Fermi velocity and density of crystals of space group P-6m2

This table holds Fermi velocity and density for 10 crystals of space group P-6m2. The calculations used PBEsol as implemented in the unnamed plane-wave code.

| crystal | mean Fermi velocity (×10⁵ m/s) | density (g/cm³) |
|---|---|---|
| Be3Sn | 7.4 | 4.297 |
| InPS2 | 6.8 | 4.457 |
| LaZnAl | 3.1 | 5.578 |
| Ti2BrN | 3.0 | 5.987 |
| Zn2AsI | 5.9 | 6.365 |
| AlCu3 | 8.5 | 7.387 |
| Nb2SeS | 4.7 | 7.615 |
| InCu2Sb | 10.0 | 8.256 |
| Rh3Mo | 3.6 | 12.062 |
| Cu3Pt | 8.3 | 12.760 |

Knowing the Fermi velocity of a crystal here does not tell much about its density. Cu3Pt has the highest density, at 12.760 g/cm³. Be3Sn has the lowest density, at 4.297 g/cm³. Crystals that contain copper (3 of them) average 9.468 g/cm³ in density, the rest 6.623 g/cm³.